Change in volume per atom, distance to the site's neighbours and density of states near the Fermi level for a set of point defects in crystals that contain nitrogen

This table contains 16 point defects in crystals that contain nitrogen together with their change in volume per atom, distance to the site's neighbours and density of states near the Fermi level, each calculated with LDA as implemented in the unnamed plane-wave code.

| crystal | crystal structure | defect | change in volume (%) | mean distance to neighbours (Å) | DOS within 0.4 eV of the Fermi level (states/eV per atom) |
|---|---|---|---|---|---|
| WMoN2 | P3m1 | O-doped, cell of 32 atoms | 0.26 | 2.193 | 0.412 |
| Zr3Hf3C2N2 | Pm | Se-doped, cell of 30 atoms | 3.81 | 2.493 | 0.498 |
| Hf3MoN4 | Pmn2_1 | 8.33% Nb | -0.61 | 2.204 | 0.367 |
| ZrHf2Ti2N5 | R3m | Ta-doped, cell of 40 atoms | -0.66 | 2.193 | 0.338 |
| Hf3TaNb2N6 | P3m1 | 16.7% S | 7.25 | 2.551 | 0.323 |
| Ti6C5N | C2/m | As-doped, cell of 36 atoms | 3.63 | 2.319 | 0.232 |
| WMo3N4 | P3m1 | 12.5% O | 1.29 | 2.330 | 0.450 |
| Zr2NbMoN4 | Pmm2 | Ta-doped, cell of 32 atoms | -0.02 | 2.207 | 0.384 |
| TiMo3C2N2 | P-3m1 | 25% P | 4.49 | 2.417 | 0.374 |
| MoN | P6_3/mmc | Bi-doped, cell of 32 atoms | 3.76 | 2.356 | 0.412 |
| Ga5AsP2N2 | R3m | Si-doped, cell of 30 atoms | 3.48 | 2.364 | 0.110 |
| Hf4CN2 | I4/mmm | O-doped, cell of 35 atoms | -0.02 | 2.294 | 0.412 |
| NbN | WC type | 5.56% Zn | -0.31 | 2.284 | 0.237 |
| Nb2CN | P-6m2 | B-doped, cell of 48 atoms | 0.46 | 2.241 | 0.508 |
| Ta2W2CN3 | Cmm2 | Hf-doped, cell of 32 atoms | 0.83 | 2.226 | 0.132 |
| Zr3HfTiN5 | R3m | Mo-doped, cell of 40 atoms | -0.69 | 2.228 | 0.330 |

With 0.508 states/eV per atom, the density of states near the Fermi level of B-doped Nb2CN is the highest in the set. With 0.110 states/eV per atom, that of Si-doped Ga5AsP2N2 is the lowest. No clear relation between the change in volume per atom and the density of states near the Fermi level is apparent in this table.